This table holds calculated values of the maximum zone-centre phonon frequency without LO shift and formation energy for 10 crystals that contain cadmium. All calculations used PBEsol and were run in ABINIT 10.8.3.

| crystal | structure | max. phonon at Γ, no LO shift (cm⁻¹) | formation energy (eV/atom) |
|---|---|---|---|
| CdTe | wurtzite | 144.4 | -0.375 |
| CsCdF3 | cubic perovskite | 360.2 | -2.495 |
| Zn3CdSeS3 | P3m1 | 338.2 | -0.716 |
| CdMoSiO6 | P312 | 785.5 | -2.030 |
| CdS | wurtzite | 296.3 | -0.638 |
| CdHgTeSe | P3m1 | 173.9 | -0.284 |
| CdSnTeSe | P3m1 | 155.2 | -0.310 |
| CdPbSe2 | R-3m | 152.5 | -0.502 |
| CdSe | wurtzite | 184.0 | -0.563 |
| In2Cd | antifluorite | 119.8 | 0.057 |

In most cases, the crystal with the higher maximum zone-centre phonon frequency without LO shift has the lower formation energy. Compare CdHgTeSe and CdTe: CdHgTeSe has a higher maximum zone-centre phonon frequency without LO shift, 173.9 cm⁻¹ against 144.4 cm⁻¹, and still its formation energy of -0.284 eV/atom is higher than the -0.375 eV/atom of CdTe. CdMoSiO6 has the highest maximum zone-centre phonon frequency without LO shift in the table, 785.5 cm⁻¹, and In2Cd the lowest, 119.8 cm⁻¹. For CdS 296.3 cm⁻¹, CdSe 184.0 cm⁻¹, CdTe 144.4 cm⁻¹, where one element moves down a group, the maximum zone-centre phonon frequency without LO shift falls at every step.